The bulk modulus and Young's modulus of crystals that contain arsenic

Here we look at 10 crystals that contain arsenic. For each one, the table gives the bulk modulus and Young's modulus, calculated with PET-MAD-S 1.6 using UPET.

| crystal | bulk modulus (GPa) | Young's modulus (GPa) |
|---|---|---|
| Cu4BiAsP2S4 (Pm) | 70 | 70.9 |
| Al2In4As5N (Cm) | 66 | 79.3 |
| In2BAsP2 (Cm) | 80 | 109.2 |
| Al4In2SbAs3P2 (Cm) | 63 | 86.1 |
| In5As3P2 (R3m) | 59 | 68.1 |
| In5AsP4 (Imm2) | 63 | 74.4 |
| MgCd2AsP (P3m1) | 62 | 46.9 |
| Sc2AlGaAs4 (P4/mmm) | 82 | 105.2 |
| Ga6In2BiAs6P (Imm2) | 59 | 86.6 |
| InB5Sb4As2 (P3m1) | 93 | 149.5 |

There is a tendency here: a higher bulk modulus usually goes along with a higher Young's modulus. Cu4BiAsP2S4 and Ga6In2BiAs6P go against this. With 70 GPa, Cu4BiAsP2S4 has the higher bulk modulus (for Ga6In2BiAs6P it is 59 GPa), but the Young's modulus of Cu4BiAsP2S4, 70.9 GPa, is lower than that of Ga6In2BiAs6P, 86.6 GPa.

The Young's modulus runs from 46.9 GPa for MgCd2AsP up to 149.5 GPa for InB5Sb4As2. Averaged over the 7 crystals that contain phosphorus, the Young's modulus is 77.5 GPa. Over all the others, it is 111.3 GPa.